## Crystals that contain tin: volume per atom, formation energy and density

We calculated the volume per atom, formation energy and density of 14 crystals that contain tin with PBEsol, using the unnamed plane-wave code. The results are summarized in the table. The column for mean atomic mass needs no calculation, since the formula determines it.

| crystal | structure | volume per atom (Å³) | mean atomic mass (u) | formation energy (eV/atom) | density (g/cm³) |
|---|---|---|---|---|---|
| CuAu5Sn6 | R-3 | 21.88 | 146.72 | -0.18 | 11.14 |
| Hf6Ge7Sn | C2/m | 18.56 | 121.29 | -0.36 | 10.85 |
| In2Ag9Sn | P2/m | 17.87 | 109.93 | -0.05 | 10.21 |
| NiAg2Sn | Pmn2_1 | 16.12 | 98.29 | 0.01 | 10.12 |
| InAg2Sn | P4/mmm | 20.37 | 112.32 | 0.03 | 9.15 |
| ZrHf2SnO8 | Pmm2 | 11.15 | 57.91 | -3.03 | 8.62 |
| Hf3SiGe2Sn2O16 | Pmm2 | 11.10 | 50.09 | -2.43 | 7.50 |
| ZrHfSn2O6 | P4/mmm | 13.96 | 60.31 | -2.40 | 7.17 |
| YZnSn | P6_3/mmc | 21.72 | 91.00 | -0.60 | 6.96 |
| Sr2RuSnO6 | P4/mmm | 12.63 | 49.10 | -2.04 | 6.46 |
| SiGe4SnPb2 | I-4 | 27.83 | 106.46 | 0.17 | 6.35 |
| GeSn2C | Pmn2_1 | 21.37 | 80.52 | 0.54 | 6.26 |
| MgIn2SnO6 | P-6m2 | 12.65 | 46.86 | -1.72 | 6.15 |
| Si2Ge2SnC | I-4m2 | 18.81 | 55.36 | 0.40 | 4.89 |

The volume per atom ranges from 11.10 Å³ for Hf3SiGe2Sn2O16 to 27.83 Å³ for SiGe4SnPb2. Crystals with a larger volume per atom tend to have a higher formation energy as well. One exception is CuAu5Sn6. Its volume per atom of 21.88 Å³ is larger than the 18.81 Å³ of Si2Ge2SnC, but its formation energy, -0.18 eV/atom, is lower than that of Si2Ge2SnC, 0.40 eV/atom. The 5 crystals that contain oxygen have a mean volume per atom of 12.30 Å³, while the others have a mean of 20.50 Å³.